Density of states near the Fermi level and surface energy of films with (11-20) faces that contain carbon

Below are density of states near the Fermi level and surface energy for 10 films with (11-20) faces that contain carbon. The values come from PBE calculations run in Quantum ESPRESSO.

```
crystal        crystal structure   film  DOS within 0.2 eV of the Fermi level (states/eV per atom)  surface energy (J/m²)
TaNbC(11-20)                P3m1  6.3 Å                                                      0.943                  3.318
Ti2SnC(11-20)           P6_3/mmc  6.3 Å                                                      0.874                  2.028
HfWC(11-20)                 P3m1  7.8 Å                                                      0.705                  2.927
NbWCN(11-20)                P3m1  5.9 Å                                                      0.632                  3.144
Zr4C3N(11-20)               R-3m  5.0 Å                                                      0.494                  3.235
TaSiC2(11-20)             P6_3mc  4.8 Å                                                      0.435                  1.923
TaNbCN(11-20)                R3m  7.9 Å                                                      0.403                  2.704
GePb2C(11-20)                R3m  6.2 Å                                                      0.365                 -0.293
Si2GeC(11-20)                R3m  5.1 Å                                                      0.331                  0.645
SiGeC(11-20)                P3m1  8.3 Å                                                      0.317                  0.750
```

TaNbC(11-20) has the highest surface energy in the table, 3.318 J/m². GePb2C(11-20) has the lowest, -0.293 J/m². Mostly, the surface energy is higher in crystals whose density of states near the Fermi level is higher. Against the trend, Ti2SnC(11-20) has a higher density of states near the Fermi level than Zr4C3N(11-20), 0.874 states/eV per atom against 0.494 states/eV per atom, and a surface energy that is lower, 2.028 J/m² against 3.235 J/m². Likewise, GePb2C(11-20) does not follow the rule when set against SiGeC(11-20). Its density of states near the Fermi level is higher (0.365 states/eV per atom against 0.317 states/eV per atom), but its surface energy is lower (-0.293 J/m² against 0.750 J/m²).